We calculated the lattice parameter c and band gap of 7 crystals with the wurtzite structure that contain sulfur. The method was PBEsol, and the runs were done in VASP.

```
crystal   c (Å)  band gap (eV)
BeS      5.6278            3.4
InS      8.1380            0.0
SnS      5.8191            0.6
CdS      6.7211            1.1
ZrS      8.0182            0.0
ZnS      6.2118            2.2
HgS      6.7944            0.0
```

In the series ZnS 2.2 eV, CdS 1.1 eV, HgS 0.0 eV, one element is swapped for the next one down its group. Each swap lowers the band gap. Now compare the lattice parameter c with the band gap. Crystals whose lattice parameter c is larger mostly have a smaller band gap. This is a tendency, not a strict rule. CdS and SnS break the pattern. The lattice parameter c of CdS is larger: 6.7211 Å against 5.8191 Å. But its band gap is larger: 1.1 eV against 0.6 eV.